## Computed band gap and minimum optical phonon frequency of selected crystals that contain boron

This table holds calculated band gap and minimum optical phonon frequency for 12 crystals that contain boron. The calculations used PBE+D3(BJ) as implemented in the unnamed code.

```
crystal   structure  band gap (eV)  min. optical phonon at Γ (cm⁻¹)
AlB3PN3        Pmm2           1.46                          -141.49
GaB3AsN3       Pmm2           0.79                          -127.34
InBAsN        P-6m2           0.00                           -85.63
AlB3SbN3       Pmm2           0.00                          -201.31
AlB5As6       P-6m2           0.00                          -326.32
BN         wurtzite           5.20                           473.34
AlB3AsN3       Pmm2           0.78                          -159.82
InB3N4         Imm2           0.00                          -299.84
Al2GaBN4      P-6m2           1.80                          -160.17
AlB3P2N2       Imm2           1.02                           -38.21
AlB5P6        P-6m2           0.00                          -432.92
GaB3P2N2       Pmm2           0.54                          -176.25
```

Where the minimum optical phonon frequency is higher, the band gap is usually larger too. InBAsN has a higher minimum optical phonon frequency than Al2GaBN4 (-85.63 cm⁻¹ against -160.17 cm⁻¹). Its band gap is nevertheless smaller: 0.00 eV against 1.80 eV. Down the group, in the series AlB3PN3 1.46 eV, AlB3AsN3 0.78 eV, AlB3SbN3 0.00 eV, the band gap decreases step by step. Where the phonon table gives a negative frequency, the frequency is imaginary, and the structure is not stable in the form computed.